# Maximum atomic spin moment, distance to the site's neighbours and substitution energy of point defects in crystals that contain aluminium

The maximum atomic spin moment, distance to the site's neighbours and substitution energy given here for 6 point defects in crystals that contain aluminium were calculated, with PBE as the method and VASP as the code.

```
crystal,crystal structure,defect,max. spin moment of an atom (μB),mean distance to neighbours (Å),substitution energy (eV)
AlGaIn2O6,R3,"Zn-doped, cell of 40 atoms",0.1,2.15,5.635
AlN,wurtzite,"Ge-doped, −1.5% biaxial strain in the (0001) plane, cell of 36 atoms",0.2,2.03,4.949
Al4Te2SeS,Pm,"As-doped, cell of 32 atoms",0.3,2.46,1.848
Mn4Al11,P-1,"Ti-doped, cell of 30 atoms",1.6,2.71,0.375
AlInCu2S4,I-4,"Co-doped, cell of 32 atoms",1.8,2.27,1.030
Al3PN2,P3m1,"Fe-doped, cell of 36 atoms",3.3,2.11,2.321
```

In most cases, the crystal with the higher substitution energy has the smaller distance to the site's neighbours. Compare Zn-doped AlGaIn2O6 and Ge-doped AlN: Zn-doped AlGaIn2O6 has a higher substitution energy, 5.635 eV against 4.949 eV, and still its distance to the site's neighbours of 2.15 Å is larger than the 2.03 Å of Ge-doped AlN. At the top of the range in distance to the site's neighbours sits Ti-doped Mn4Al11 with 2.71 Å, and at the bottom Ge-doped AlN with 2.03 Å. All defects here are neutral. Their energies refer to atoms exchanged with the pure elements.